For 15 crystals of space group P-4m2, the table gives the maximum atomic spin moment and density. These are calculated values, obtained with PBEsol in the unnamed plane-wave code. The mean atomic mass column is derived from the formula and is not a computed property.

| crystal | max. spin moment of an atom (μB) | density (g/cm³) | mean atomic mass (u) |
|---|---|---|---|
| V3C2F | 0.42 | 5.448 | 32.64 |
| TiNbO4 | 0.36 | 5.636 | 34.13 |
| Fe3C2F | 1.13 | 6.773 | 35.09 |
| V3Fe3Co2 | 2.27 | 8.006 | 54.78 |
| Cr3AgN | 1.82 | 7.835 | 55.57 |
| Cd2Co3Cu3N2 | 0.88 | 9.099 | 62.03 |
| La2MnFeSi2 | 1.60 | 6.332 | 74.13 |
| FeCo3Ni3Pt | 2.67 | 11.233 | 75.48 |
| FeNi3PtRu3 | 2.22 | 12.422 | 91.28 |
| MnZnTe2 | 3.98 | 5.497 | 93.88 |
| ZnFeTe2 | 2.81 | 5.882 | 94.11 |
| ZnCoTe2 | 1.60 | 6.183 | 94.88 |
| Fe4Ni7Pt5 | 3.03 | 13.615 | 100.60 |
| Gd2I2NCl | 6.81 | 6.623 | 102.96 |
| FeNi3PtIr3 | 2.44 | 16.653 | 125.46 |

The maximum atomic spin moment spans a range from 0.36 μB for TiNbO4 up to 6.81 μB for Gd2I2NCl, which mark the smallest and largest values in the set. By and large, the maximum atomic spin moment and the mean atomic mass rise together here: where the maximum atomic spin moment is larger, the mean atomic mass is usually higher too. A case that breaks the pattern is FeCo3Ni3Pt. Its maximum atomic spin moment of 2.67 μB is larger than the 1.60 μB of ZnCoTe2, and yet its mean atomic mass, at 75.48 u, is lower than the 94.88 u of ZnCoTe2.